### Table of mean nearest-neighbour distance, surface energy, work function and density of states near the Fermi level for films with (11-20) faces

I calculated the mean nearest-neighbour distance, surface energy, work function and density of states near the Fermi level of 11 films with (11-20) faces with AM05, using SIESTA, and put the results in the table below.

| crystal | crystal structure | film | mean nearest-neighbour distance (Å) | surface energy (J/m²) | work function (eV) | DOS within 0.2 eV of the Fermi level (states/eV per atom) |
|---|---|---|---|---|---|---|
| Na3N(11-20) | P6/mmm | 8.9 Å | 2.3802 | 0.35 | 1.491 | 0.291 |
| CaMg(11-20) | R-3m | 11.1 Å | 3.3650 | 0.69 | 1.754 | 1.012 |
| RbLi4La(11-20) | P6/mmm | 7.8 Å | 3.2039 | 0.35 | 1.900 | 0.726 |
| ZrHf(11-20) | WC type | 4.8 Å | 2.9411 | 2.04 | 2.642 | 1.349 |
| LiVO2(11-20) | R-3m | 6.9 Å | 1.9187 | 1.62 | 3.027 | 0.532 |
| TiRh(11-20) | R-3m | 7.3 Å | 2.5597 | 2.17 | 3.361 | 1.165 |
| NiRu2(11-20) | P-3m1 | 3.9 Å | 2.4252 | 3.14 | 3.947 | 1.387 |
| AlCoRh(11-20) | P3m1 | 4.0 Å | 2.4305 | 2.42 | 3.984 | 1.210 |
| InCu2Sb(11-20) | P-6m2 | 12.6 Å | 2.5791 | 1.01 | 4.227 | 0.362 |
| Cd2NF(11-20) | R-3m | 3.5 Å | 2.2167 | 0.99 | 4.246 | 0.361 |
| SbAs(11-20) | R3m | 4.0 Å | 2.7268 | 0.30 | 4.282 | 0.243 |

As far as I can tell, the mean nearest-neighbour distance doesn't follow the work function here, in either direction.